Below are 7 point defects in crystals that contain arsenic with their distance to the site's neighbours and change in volume per atom, as calculated using tblite with GFN1-xTB.

| crystal | crystal structure | defect | mean distance to neighbours (Å) | change in volume (%) |
|---|---|---|---|---|
| AlInAsP | P3m1 | Si-doped, cell of 36 atoms | 2.338 | 0.095 |
| AlGa2As3 | Cm | Zn-doped, cell of 24 atoms | 2.532 | 0.172 |
| Al3BAs4 | R3m | Ga-doped, cell of 32 atoms | 2.427 | 0.655 |
| Al4AsP3 | Pm | 6.25% Zn | 2.553 | 0.946 |
| Ga4As3P | P-43m | S-doped, cell of 32 atoms | 2.525 | 1.810 |
| AlGa2As2P | Imm2 | 10% Pb, −1% biaxial strain in the (010) plane | 2.750 | 2.152 |
| Al5GaAs2P4 | P3m1 | 20% Zn | 2.547 | 2.366 |

- Crystals with a larger distance to the site's neighbours mostly have a larger change in volume per atom as well, though not in every case.
- One exception: Zn-doped AlGa2As3 has the larger distance to the site's neighbours (2.532 Å against 2.427 Å for Ga-doped Al3BAs4), yet its change in volume per atom (0.172 %) is smaller than that of Ga-doped Al3BAs4 (0.655 %).
- For Zn-doped AlGa2As3 and Al5GaAs2P4 with 20% Zn, distance to the site's neighbours is almost identical at 2.532 Å and 2.547 Å, whereas change in volume per atom differs clearly, at 0.172 % and 2.366 %.
- Averaged over the 4 crystals that contain gallium, the change in volume per atom is 1.625 %, against 0.565 % for the rest.